The table covers 6 films that contain hafnium. Its columns give the density of states near the Fermi level and work function, computed with revPBE in GPAW. Structural relaxation was done first, with PBEsol, not with the method used for the values here.

| crystal | crystal structure | film | DOS within 0.2 eV of the Fermi level (states/eV per atom) | work function (eV) |
|---|---|---|---|---|
| ZrHfC2(110) | P4/mmm | 9.3 Å | 0.17 | 3.799 |
| HfTa2Si3C6(11-20) | – | 10 Å, Hf at the surface | 0.30 | 2.954 |
| HfSi(001) | Pnma | 10.4 Å | 0.61 | 3.915 |
| HfTiSi2(010) | Pmc2_1 | 5.1 Å | 1.04 | 4.009 |
| Sc3HfIn2(10-10) | – | 9 Å, Hf at the surface | 1.19 | 3.832 |
| Zr3Hf(0001) | P6_3/mmc | 10.2 Å | 1.46 | 4.142 |

- On the whole, a crystal with a higher density of states near the Fermi level also has a larger work function. This is a tendency, not a law.
- HfTa2Si3C6(11-20) is an exception. Its density of states near the Fermi level is higher than that of ZrHfC2(110) (0.30 states/eV per atom against 0.17 states/eV per atom). Yet its work function is smaller: 2.954 eV against 3.799 eV.
- The density of states near the Fermi level ranges from 0.17 states/eV per atom for ZrHfC2(110) to 1.46 states/eV per atom for Zr3Hf(0001).